Debye temperature, maximum zone-centre phonon frequency without LO shift and mean nearest-neighbour distance across crystals of space group Imm2

For 17 crystals of space group Imm2 we calculated the Debye temperature, maximum zone-centre phonon frequency without LO shift and mean nearest-neighbour distance with Stillinger-Weber in LAMMPS, and the results are gathered in the table below.

```
crystal,elastic Debye temperature (K),"max. phonon at Γ, no LO shift (cm⁻¹)",mean nearest-neighbour distance (Å)
Cd4HgSe5,233,256,2.6210
Cd5Te4Se,199,233,2.7324
Cd3Te2Se,207,237,2.6883
CdHg2Se3,191,240,2.6251
Cd2Hg3Te3Se2,170,230,2.7042
ZnHg2Te2Se,164,292,2.6476
CdHg2S3,237,362,2.5304
Cd2HgSe2S,237,353,2.5796
CdHg2Te2S,170,344,2.6779
Hg5Te4S,144,326,2.6918
Hg5TeSe4,158,214,2.6497
Hg5SeS4,194,346,2.5444
ZnCd4Se2S3,294,424,2.4836
Zn2CdHg2S5,257,448,2.4161
CdHg4Se5,180,239,2.6287
Zn5Hg2Te6Se,191,300,2.6177
Zn3Hg2SeS4,234,447,2.4059
```

Looking at the mean nearest-neighbour distance, the values span from 2.4059 Å for Zn3Hg2SeS4 to 2.7324 Å for Cd5Te4Se. The maximum zone-centre phonon frequency without LO shift and the mean nearest-neighbour distance broadly move in opposite directions here, with a higher maximum zone-centre phonon frequency without LO shift typically paired with a smaller mean nearest-neighbour distance. The tendency does not hold for Hg5Te4S and CdHg4Se5. Although the maximum zone-centre phonon frequency without LO shift of Hg5Te4S is higher (326 cm⁻¹ against 239 cm⁻¹), its mean nearest-neighbour distance is larger than that of CdHg4Se5 (2.6918 Å against 2.6287 Å). These results say nothing about whether every crystal listed here can be synthesised, and some are known only from calculations.